Below are the calculated mean nearest-neighbour distance and surface energy of 11 films that contain carbon. The calculations used MACE-MPA-0 as implemented in MACE 0.3.16.

```
crystal        crystal structure    film  mean nearest-neighbour distance (Å)  surface energy (J/m²)
LiC6(10-10)               P6/mmm   3.7 Å                                1.452                   3.50
LiBC(11-20)             P6_3/mmc   6.9 Å                                1.743                   2.74
CaPbB4C4(100)               I422  10.8 Å                                1.749                   2.14
Si5C3(11-20)                P3m1   4.8 Å                                1.839                   1.61
AlInCO(11-20)               P3m1   3.5 Å                                1.900                   0.51
Ta6CN5(010)                 Amm2   9.1 Å                                2.026                   2.32
Ti2C(11-20)                 R-3m   4.6 Å                                2.037                   2.75
TiTaNbC3(010)               Imm2   4.4 Å                                2.094                   2.05
HfTi2CN2(110)             I4/mmm   8.8 Å                                2.111                   1.54
Ta2VC3(001)                 Immm   4.7 Å                                2.119                   2.90
ZrTa2C3(001)              I4/mmm  13.5 Å                                2.193                   2.09
```

Of all the entries, LiC6(10-10) reaches the highest surface energy and AlInCO(11-20) the lowest, with 3.50 J/m² and 0.51 J/m² respectively. Within this set, there is no evident tendency linking mean nearest-neighbour distance with surface energy. Although the mean nearest-neighbour distance of HfTi2CN2(110) (2.111 Å) is close to that of Ta2VC3(001) (2.119 Å), the two differ noticeably in surface energy, with 1.54 J/m² against 2.90 J/m².